## Work function and density of states near the Fermi level in a set of films with (100) faces

All values in the table are calculated results: the work function and density of states near the Fermi level of 20 films with (100) faces, obtained with r2SCAN in VASP 6.6.1. For the crystal structures we relied on a previous relaxation done with PBEsol.

\begin{tabular}{lrrrr}
\hline
crystal & crystal structure & film & work function (eV) & DOS within 0.2 eV of the Fermi level (states/eV per atom) \\
\hline
Ta3NbN4(100) & Imm2 & 5.9 Å & 4.44 & 0.575 \\
Hf2PtSi3(100) & – & 10 Å, Pt at the surface & 4.90 & 0.423 \\
Hf2Cu(100) & I4/mmm & 6.3 Å & 3.35 & 0.998 \\
FeCo(100) & Cmmm & 5.6 Å & 3.91 & 0.591 \\
CoPdGe(100) & P4/nmm & 3.6 Å & 4.72 & 0.652 \\
CrP(100) & – & 8 Å, P at the surface & 4.96 & 0.928 \\
NbAsP(100) & – & 8 Å, As at the surface & 3.72 & 0.336 \\
Al3Cu4(100) & C2/m & 8.4 Å & 4.45 & 0.302 \\
Nb3V(100) & Pmma & 9.6 Å & 3.59 & 0.997 \\
WP(100) & Pnma & 11.4 Å & 5.00 & 0.430 \\
Pd2TeSe3(100) & P2\_1 & 19.0 Å & 4.76 & 0.476 \\
TiAl3(100) & I4/mmm & 5.7 Å & 4.44 & 0.757 \\
NbSiAs(100) & P4/nmm & 13.9 Å & 4.42 & 0.332 \\
FeCoNi(100) & I4mm & 4.9 Å & 4.47 & 0.923 \\
In2Ni3Au(100) & I4mm & 3.9 Å & 4.53 & 0.917 \\
AlIn2Sb2N(100) & I-4m2 & 6.2 Å & 4.64 & 0.166 \\
Al2NiPt(100) & Pmn2\_1 & 8.2 Å & 4.77 & 0.397 \\
LuNi2B2C(100) & I4/mmm & 6.9 Å & 4.30 & 0.467 \\
HfTiSiC(100) & Pmn2\_1 & 7.6 Å & 3.16 & 0.394 \\
PdPtSi(100) & C2/m & 6.5 Å & 4.64 & 0.250 \\
\hline
\end{tabular}

The highest density of states near the Fermi level we found belongs to Hf2Cu(100), at 0.998 states/eV per atom. The lowest belongs to AlIn2Sb2N(100), at 0.166 states/eV per atom. Comparing the work function with the density of states near the Fermi level does not show a clear pattern for these crystals. We split the table into the 4 crystals that contain silicon and the others. The mean density of states near the Fermi level is 0.350 states/eV per atom for the first group and 0.620 states/eV per atom for the second.